### The mean nearest-neighbour distance, surface energy, work function and density of states near the Fermi level of films with (110) faces

For 7 films with (110) faces, the mean nearest-neighbour distance, surface energy, work function and density of states near the Fermi level were calculated with PBEsol using GPAW, and the results are collected in the table below.

| crystal | crystal structure | film | mean nearest-neighbour distance (Å) | surface energy (J/m²) | work function (eV) | DOS within 0.2 eV of the Fermi level (states/eV per atom) |
|---|---|---|---|---|---|---|
| RuSi(110) | CsCl type | 12.4 Å | 2.4742 | 1.9 | 5.1 | 0.31 |
| WMoSi4(110) | C2/m | 5.9 Å | 2.5229 | 2.5 | 5.0 | 0.62 |
| CoNiW2(110) | Pmmm | 4.3 Å | 2.4735 | 2.8 | 5.0 | 1.24 |
| Ta(110) | bcc | 16.3 Å | 2.7977 | 2.6 | 4.8 | 1.28 |
| LuAuSn(110) | half-Heusler | 9.3 Å | 2.8025 | 1.4 | 4.0 | 0.44 |
| Mo6C5(110) | C2/m | 4.4 Å | 2.0153 | 2.5 | 4.0 | 0.80 |
| TaNb2CN2(110) | I4mm | 6.6 Å | 2.1178 | 1.7 | 3.4 | 0.58 |

The surface energy ranges from 1.4 J/m² for LuAuSn(110) to 2.8 J/m² for CoNiW2(110). As a general tendency, rather than a rule, the crystals with a higher density of states near the Fermi level are also those with a higher surface energy. The tendency does not hold for Ta(110) and CoNiW2(110). The density of states near the Fermi level is 1.28 states/eV per atom for Ta(110) and 1.24 states/eV per atom for CoNiW2(110), but the surface energy of Ta(110), 2.6 J/m², is lower than the 2.8 J/m² of CoNiW2(110).